## Crystals that contain oxygen: density and volume per atom

Using SevenNet 0.13.0 with SevenNet-0, we computed the density and volume per atom of 13 crystals that contain oxygen. The results are listed in the table. The mean atomic mass followed from the formula and was therefore not one of the calculated results.

| crystal | structure | mean atomic mass (u) | density (g/cm³) | volume per atom (Å³) |
|---|---|---|---|---|
| PbZrO3 | Pbam | 69.3 | 7.71 | 14.922 |
| La2CuO4 | I4/mmm | 57.9 | 7.02 | 13.690 |
| Ba2ScRuO6 | Fm-3m | 51.7 | 6.15 | 13.949 |
| Cs3NbO8 | I-42m | 51.6 | 4.21 | 20.364 |
| Zr2HfO6 | P-3m1 | 50.8 | 7.52 | 11.212 |
| LaMnO3 | cubic perovskite | 48.4 | 6.55 | 12.270 |
| CaCdO2 | P4/nmm | 46.1 | 5.50 | 13.914 |
| TiWO5 | Amm2 | 44.5 | 5.52 | 13.406 |
| LaMgTiO4 | I4mm | 39.3 | 5.03 | 12.979 |
| ZrHfSi2O8 | C222 | 37.8 | 5.33 | 11.791 |
| NiO | R-3m | 37.3 | 6.59 | 9.411 |
| HfSi2GeO8 | I-4 | 36.3 | 6.37 | 9.461 |
| TiGeO4 | Pnc2 | 30.7 | 5.10 | 10.012 |

Crystals with a higher mean atomic mass tended to have a larger volume per atom as well. Zr2HfO6 and TiWO5 went against this. With 50.8 u, Zr2HfO6 had a higher mean atomic mass than TiWO5, which had 44.5 u. Even so, the volume per atom of Zr2HfO6, 11.212 Å³, was smaller than that of TiWO5, 13.406 Å³.

At the top end, the volume per atom of Cs3NbO8 was 20.364 Å³. At the bottom end was NiO, with a volume per atom of 9.411 Å³. The 3 crystals that contain hafnium had a mean volume per atom of 10.821 Å³, while the mean for the remaining crystals was 13.492 Å³.